# A table of minimum direct gaps for crystals of space group I-42d

Using HSE06 as implemented in VASP 6.6.1, we computed the minimum direct gaps of 21 crystals of space group I-42d, and the table shows them side by side. The structures themselves come from an earlier relaxation with r2SCAN. Mean atomic masses are fixed by the formula alone and are not outputs of the calculations.

| crystal | mean atomic mass (u) | minimum direct gap (eV) |
|---|---|---|
| LiBS2 | 20.5 | 3.4 |
| MgCdTe2 | 98.0 | 2.4 |
| InAlN2 | 42.5 | 2.5 |
| GaAlN2 | 31.2 | 4.2 |
| AlInP2 | 50.9 | 2.4 |
| CdGeAs2 | 83.7 | 0.5 |
| SnSe2 | 92.2 | 2.2 |
| CdGeN2 | 53.3 | 2.0 |
| GaAlP2 | 39.7 | 2.3 |
| GaCuS2 | 49.3 | 2.2 |
| BeSnAs2 | 69.4 | 1.6 |
| CuBSe2 | 58.1 | 2.4 |
| CdGeP2 | 61.7 | 1.7 |
| ScCuS2 | 43.2 | 2.5 |
| SnO2 | 50.2 | 4.0 |
| ZnSnAs2 | 83.5 | 0.7 |
| Ga2GeS | 61.0 | 1.6 |
| SiPbP2 | 74.3 | 0.8 |
| MgCdS2 | 50.2 | 3.2 |
| ZnGeAs2 | 72.0 | 1.0 |
| GeS2 | 45.6 | 3.9 |

At the top stands GaAlN2, whose minimum direct gap of 4.2 eV is the largest in the table. At the other end lies CdGeAs2, at 0.5 eV. Sorting the table by mean atomic mass reveals a broad trend: crystals with a higher mean atomic mass mostly have a smaller minimum direct gap.

The rule does not hold for every pair. MgCdTe2 has a higher mean atomic mass than Ga2GeS (98.0 u against 61.0 u), yet a larger minimum direct gap (2.4 eV against 1.6 eV). A mean minimum direct gap of 0.9 eV for the 4 crystals that contain arsenic stands against 2.6 eV for all the others.